Calculated with SCAN in VASP 6.6.1, the electron affinity and minimum direct gap of 9 films that contain tellurium are collected in the table below. r2SCAN was used beforehand to relax the crystal structures.

```json
[
  {"crystal": "Cd2HgTe2Se(11-20)", "crystal structure": "P3m1", "film": "4.5 Å", "electron affinity (eV)": 3.771, "minimum direct gap (eV)": 1.76},
  {"crystal": "CdPb4Te4S(11-20)", "crystal structure": "R3m", "film": "4.4 Å", "electron affinity (eV)": 3.662, "minimum direct gap (eV)": 1.45},
  {"crystal": "Cd2HgTeS2(11-20)", "crystal structure": "P3m1", "film": "8.6 Å", "electron affinity (eV)": 4.373, "minimum direct gap (eV)": 1.41},
  {"crystal": "SrTe(001)", "crystal structure": "rock salt", "film": "13.4 Å", "electron affinity (eV)": 2.465, "minimum direct gap (eV)": 2.27},
  {"crystal": "ZnHgTeSe(11-20)", "crystal structure": "P3m1", "film": "8.6 Å", "electron affinity (eV)": 4.367, "minimum direct gap (eV)": 1.28},
  {"crystal": "MgTe(10-10)", "crystal structure": "wurtzite", "film": "11.9 Å", "electron affinity (eV)": 3.051, "minimum direct gap (eV)": 3.01},
  {"crystal": "MgZn2Te3(11-20)", "crystal structure": "P3m1", "film": "8.7 Å", "electron affinity (eV)": 3.251, "minimum direct gap (eV)": 2.38},
  {"crystal": "BaTeO3(001)", "crystal structure": "P2_1/m", "film": "6.8 Å", "electron affinity (eV)": 1.271, "minimum direct gap (eV)": 4.18},
  {"crystal": "Cd2HgTe2S(010)", "crystal structure": "Imm2", "film": "6.7 Å", "electron affinity (eV)": 4.142, "minimum direct gap (eV)": 1.17}
]
```

Where the electron affinity is larger, the minimum direct gap tends to be smaller. Cd2HgTeS2(11-20) and Cd2HgTe2S(010) go against this tendency. The electron affinity of Cd2HgTeS2(11-20) is larger (4.373 eV against 4.142 eV), but its minimum direct gap is larger (1.41 eV against 1.17 eV).

Electron affinity ranges from 1.271 eV for BaTeO3(001) to 4.373 eV for Cd2HgTeS2(11-20). Of the crystals in the table, 4 contain mercury. Their mean electron affinity is 4.163 eV, while the remaining ones average 2.740 eV.